# Minimum optical phonon frequency and lattice parameter a of crystals with the half-Heusler structure

18 crystals with the half-Heusler structure. Columns: minimum optical phonon frequency and lattice parameter a. Values calculated with SevenNet-0, run in SevenNet 0.13.0.

```
crystal  min. optical phonon at Γ (cm⁻¹)  a (Å)
YPtSb                             112.89  6.626
AgAuO                            −200.89  5.764
NiGeAs                            100.24  5.815
NaCuO                             −72.47  5.333
AlGaAu                            137.08  6.125
CeTeO                            −200.63  6.706
ScNiBi                            139.18  6.252
KInRh                             103.85  6.828
KInIr                              99.59  6.823
CeSeO                            −138.53  6.276
KInPt                              78.84  6.945
CeSO                               84.96  6.052
NaInO                            −207.07  6.117
AgHgO                             −94.45  5.883
AlCoNi                            214.00  5.476
TiAlCu                            264.21  5.810
AlInHg                             97.06  6.749
PtReSb                             63.36  6.165
```

Of all entries, KInPt has the largest lattice parameter a and NaCuO the smallest (6.945 Å and 5.333 Å). No clear relation between minimum optical phonon frequency and lattice parameter a in this table.

In the table below, a negative phonon frequency stands for an imaginary one. Where such a value appears, the structure is not stable as given.